# Table of band gaps for crystals of space group Cmc2_1

The table lists the band gaps of 16 crystals of space group Cmc2_1, calculated with GLLB-SC in GPAW. Structural relaxation was done separately, with PBEsol, prior to these calculations. Mean atomic mass is derived from the formula, not from the calculations.

| crystal | mean atomic mass (u) | band gap (eV) |
|---|---|---|
| Si2N2O | 20.04 | 8.027 |
| Na2SiO3 | 20.34 | 7.986 |
| Al2O3 | 20.39 | 8.116 |
| Si2P2S | 30.04 | 2.267 |
| AlGa2N3 | 34.74 | 4.229 |
| K2S3 | 34.88 | 2.702 |
| Al2InN3 | 35.13 | 3.837 |
| Mg3Se2S | 43.82 | 5.347 |
| RbKS3 | 44.15 | 2.837 |
| Ga2InN3 | 49.38 | 2.056 |
| Rb2S3 | 53.42 | 2.819 |
| Ga3AsP2 | 57.67 | 1.917 |
| K2Se3 | 63.02 | 1.490 |
| Cs2S3 | 72.40 | 2.926 |
| Rb2Se3 | 81.57 | 1.579 |
| Cs2Se3 | 100.55 | 1.718 |

As a rule, the mean atomic mass is lower for the crystals whose band gap is larger. Mg3Se2S departs from the tendency relative to Si2P2S: a larger band gap (5.347 eV against 2.267 eV) with a higher mean atomic mass (43.82 u against 30.04 u). Another deviation occurs between Cs2S3 and Ga2InN3. The band gap is larger for Cs2S3 (2.926 eV) than for Ga2InN3 (2.056 eV), whereas the mean atomic mass is higher for Cs2S3 (72.40 u) than for Ga2InN3 (49.38 u). The series K2Se3 1.490 eV, Rb2Se3 1.579 eV, Cs2Se3 1.718 eV replaces one element by the next one down its group. The band gap increases at every step. Mean band gap: 8.043 eV for the 3 crystals that contain oxygen, 2.748 eV for the rest. The band gap ranges from 1.490 eV for K2Se3 to 8.116 eV for Al2O3.